**Numerical results for crystals of space group Pm-3n: volume per atom and formation energy**

Listed below are 10 crystals of space group Pm-3n with their volume per atom and formation energy, calculated in the unnamed plane-wave code at the r2SCAN level. The mean atomic mass follows from the chemical formula and is not a result of the calculations.

| crystal | mean atomic mass (u) | volume per atom (Å³) | formation energy (eV/atom) |
|---|---|---|---|
| Ti3Cu | 52 | 15.4 | −0.0596 |
| Cu3As | 66 | 13.0 | 0.1069 |
| V3Sb | 69 | 14.7 | −0.2786 |
| AlRu3 | 83 | 13.9 | 0.0254 |
| Nb3Ga | 87 | 17.2 | −0.2414 |
| V3Au | 87 | 14.2 | −0.0744 |
| Nb3As | 88 | 16.8 | −0.4359 |
| Nb3Rh | 95 | 17.1 | −0.3157 |
| In3Au | 135 | 23.7 | 0.0137 |
| Ta3Sn | 165 | 18.5 | −0.0798 |

- The volume per atom is largest for In3Au, at 23.7 Å³, and smallest for Cu3As, at 13.0 Å³.
- Crystals with a larger volume per atom tend to have a higher mean atomic mass.
- The tendency does not hold for Ti3Cu compared with AlRu3. Although the volume per atom of Ti3Cu is larger, at 15.4 Å³ against 13.9 Å³, its mean atomic mass of 52 u is lower than the 83 u of AlRu3.